Listed here are 15 crystals that contain nickel together with their maximum zone-centre phonon frequency without LO shift and volume per atom, as calculated in SevenNet 0.13.0 at the SevenNet-l3i5 level.

| crystal | structure | max. phonon at Γ, no LO shift (cm⁻¹) | volume per atom (Å³) |
|---|---|---|---|
| NiCu2Ag3Sb2 | R3m | 161.5 | 17.31 |
| NiPd2Sn | P4/mmm | 206.9 | 15.55 |
| Ni2Cu2Ru | C2/m | 243.4 | 11.74 |
| Fe4Co2NiPt | Cmmm | 256.4 | 11.89 |
| CoNiPd2 | Cm | 264.8 | 13.36 |
| ZrNi3 | Cu3Au type | 267.4 | 13.15 |
| Zr2ZnNiGe2 | Immm | 268.6 | 16.71 |
| FeNi6Pt | P4/mmm | 276.8 | 11.43 |
| Cr6FeNi | Pm-3 | 303.0 | 11.49 |
| Al4NiAg2Ir | Pmm2 | 339.5 | 15.50 |
| Ni3PdSi2Ge2 | Pm | 366.0 | 13.66 |
| MnAl4NiRh2 | Cmmm | 373.6 | 13.23 |
| Cd3Ni4Si3 | Pm | 390.4 | 15.12 |
| NiRu3Si3Ge | Pm | 401.6 | 13.75 |
| Mg3NiSi2O8 | Pmc2_1 | 929.6 | 10.60 |

Of the crystals listed, NiCu2Ag3Sb2 has the largest volume per atom (17.31 Å³) and Mg3NiSi2O8 the smallest (10.60 Å³). No clear trend links the maximum zone-centre phonon frequency without LO shift to the volume per atom among these crystals. Splitting the table, the 3 crystals that contain iron give a mean volume per atom of 11.60 Å³, while the others give 14.14 Å³.